Summary of computed bulk modulus and lattice parameter a for crystals of space group P4mm that contain carbon

The following table contains the calculated bulk modulus and lattice parameter a for 8 crystals of space group P4mm that contain carbon. All values were obtained with MACE-MPA-0 in MACE 0.3.16.

| crystal | bulk modulus (GPa) | a (Å) |
|---|---|---|
| TiMoCN | 293.39 | 3.07 |
| LaB5C | 213.41 | 4.17 |
| ZrFeBC | 193.68 | 3.40 |
| Cd2Co3Ni3C2 | 169.16 | 3.85 |
| Mg2Co3Ni3C2 | 159.62 | 3.79 |
| YFeBC | 149.01 | 3.62 |
| ScMnBC | 135.39 | 3.39 |
| Ta4CBr | 116.88 | 3.20 |

The lattice parameter a and the bulk modulus did not show any consistent trend with respect to each other in this set. The lattice parameter a was largest for LaB5C (4.17 Å) and smallest for TiMoCN (3.07 Å).

Whether all of these crystals can actually be made was not addressed by the calculations, and some of them exist only on paper.